# Calculated lattice parameter c and volume per atom of crystals of space group P2_1 that contain oxygen

The following table collects calculated values of the lattice parameter c and volume per atom for 7 crystals of space group P2_1 that contain oxygen. Each value was obtained with r2SCAN, as implemented in GPAW 26.7.0.

| crystal | c (Å) | volume per atom (Å³) |
|---|---|---|
| YNbO4 | 5.3797 | 11.96 |
| ZrGeO4 | 5.3196 | 10.57 |
| ZrHfO4 | 5.3075 | 11.64 |
| HfMoO4 | 5.2560 | 10.94 |
| ZrTiO4 | 5.1614 | 10.69 |
| SiGeO4 | 5.0863 | 15.30 |
| SiCO4 | 4.4791 | 10.58 |

The volume per atom does not follow the lattice parameter c in any evident way. The volume per atom ranges from 10.57 Å³ for ZrGeO4 to 15.30 Å³ for SiGeO4.